# Point defects in crystals that contain oxygen: maximum atomic spin moment and gap between filled and empty levels

The table lists maximum atomic spin moment and gap between filled and empty levels for 11 point defects in crystals that contain oxygen. All values were calculated with HSE06 in the unnamed plane-wave code. All crystal structures had been relaxed with r2SCAN before these calculations.

| crystal | crystal structure | defect | max. spin moment of an atom (μB) | gap between filled and empty levels (eV) |
|---|---|---|---|---|
| LiCr3O8 | Pnnm | O interstitial, cell of 49 atoms | 2.4 | 2.73 |
| TiO2 | P4_2/mnm | Rh-doped, cell of 48 atoms | 0.6 | 1.53 |
| TiZnO3 | R-3 | In-doped, cell of 40 atoms | 0.6 | 0.86 |
| K3TaO8 | I-42m | K vacancy (4-fold site), cell of 23 atoms | 0.1 | 0.00 |
| MgO2 | Pa-3 | Lu-doped, cell of 48 atoms | 0.1 | 0.00 |
| SrO2 | Cmcm | K-doped, cell of 36 atoms | 0.3 | 0.42 |
| HfTiPb2O6 | I4mm | Sb-doped, cell of 40 atoms | 0.6 | 0.68 |
| Ba2LaRuO6 | P-1 | Co-doped, cell of 40 atoms | 1.9 | 1.57 |
| Ni2SiO4 | spinel | Se-doped, cell of 28 atoms | 1.8 | 2.52 |
| TaGa2SbO8 | Cmmm | Ga vacancy, cell of 23 atoms | 0.8 | 1.85 |
| Ba2ZrO4 | I4/mmm | Cs-doped, cell of 35 atoms | 0.5 | 0.25 |

Where the maximum atomic spin moment is larger, the gap between filled and empty levels is mostly larger too. Co-doped Ba2LaRuO6 and Se-doped Ni2SiO4 go against this. Co-doped Ba2LaRuO6 has the larger maximum atomic spin moment (1.9 μB against 1.8 μB) but the smaller gap between filled and empty levels (1.57 eV against 2.52 eV).